All entries in the table come from PBE calculations in Quantum ESPRESSO and give the distance to the site's neighbours and change in volume per atom of 10 point defects in crystals that contain nitrogen.

<table>
<tr><th>crystal</th><th>crystal structure</th><th>defect</th><th>mean distance to neighbours (Å)</th><th>change in volume (%)</th></tr>
<tr><td>AlGa2N3</td><td>R3</td><td>8.33% S</td><td>2.32</td><td>6.771</td></tr>
<tr><td>ScAl2Ga3N6</td><td>P3m1</td><td>25% Sn</td><td>2.20</td><td>4.157</td></tr>
<tr><td>Ga3InN4</td><td>P3m1</td><td>Pb-doped, cell of 32 atoms</td><td>2.23</td><td>3.715</td></tr>
<tr><td>Hf3TiN4</td><td>R-3m</td><td>25% C</td><td>2.27</td><td>1.996</td></tr>
<tr><td>Al2Ga3InN6</td><td>P3m1</td><td>16.7% C</td><td>2.13</td><td>0.922</td></tr>
<tr><td>VN</td><td>WC type</td><td>12.5% C</td><td>2.07</td><td>0.855</td></tr>
<tr><td>GaInN2</td><td>R3m</td><td>C-doped, cell of 28 atoms</td><td>2.10</td><td>0.621</td></tr>
<tr><td>Hf6NbN7</td><td>R-3m</td><td>14.3% O</td><td>2.34</td><td>0.401</td></tr>
<tr><td>Zr2Hf2CN3</td><td>R-3m</td><td>O-doped, cell of 32 atoms</td><td>2.38</td><td>0.126</td></tr>
<tr><td>ZrHfCN</td><td>R3m</td><td>Ti-doped, cell of 28 atoms</td><td>2.27</td><td>−1.349</td></tr>
</table>

Ti-doped ZrHfCN sits at the bottom of the change in volume per atom range with −1.349 %, and AlGa2N3 with 8.33% S at the top with 6.771 %. The table shows no clear relation between distance to the site's neighbours and change in volume per atom.